Data set: density of states near the Fermi level, maximum shift of a host atom and outward shift of the neighbours of point defects in crystals that contain tellurium

What follows is a table of density of states near the Fermi level, maximum shift of a host atom and outward shift of the neighbours for 10 point defects in crystals that contain tellurium, computed with VASP 6.6.1 at the PBEsol level.

```
crystal	crystal structure	defect	DOS within 0.4 eV of the Fermi level (states/eV per atom)	max. shift of a host atom (Å)	mean outward shift of neighbours (Å)
ZrTiPTe2	–	Te-on-P antisite, sheet, cell of 35 atoms	0.393	0.349	0.25
InTe	rock salt	In vacancy, cell of 31 atoms	0.409	0.032	0.01
PdTeSe	P3m1	Te vacancy, cell of 26 atoms	0.489	0.086	0.00
PtBiTe	P2_13	Bi-on-Pt antisite, cell of 24 atoms	0.398	0.260	0.24
Sn4Te3SeS4	R3m	S vacancy (site 1 of 2), cell of 23 atoms	0.337	0.328	0.31
Pd2TeSe3	Pc	Se-on-Pd antisite (next to 4 Se and 2 Te), cell of 24 atoms	0.540	0.470	0.14
PtTe	R-3m	Te-on-Pt antisite, +1% biaxial strain in the (0001) plane, cell of 28 atoms	0.464	0.388	0.22
Mg3Cu2As2Te	P4/mmm	Mg vacancy (6-fold site), cell of 31 atoms	0.375	0.142	0.01
AlCuTe2	R-3m	Al-on-Te antisite, cell of 28 atoms	0.330	0.071	0.06
ReMoTe2S2	Imm2	S vacancy (next to 2 Mo and 1 Re), cell of 23 atoms	0.420	0.059	-0.04
```

The maximum shift of a host atom ranges from 0.032 Å for the In vacancy in InTe up to 0.470 Å for the Se-on-Pd antisite in Pd2TeSe3. Looking at the outward shift of the neighbours and the maximum shift of a host atom side by side, the two tend to increase together: a larger outward shift of the neighbours mostly comes with a larger maximum shift of a host atom. One departure from this trend is the S vacancy in Sn4Te3SeS4: its outward shift of the neighbours of 0.31 Å is larger than that of the Se-on-Pd antisite in Pd2TeSe3 (0.14 Å), yet its maximum shift of a host atom, 0.328 Å, is smaller than the 0.470 Å of the Se-on-Pd antisite in Pd2TeSe3.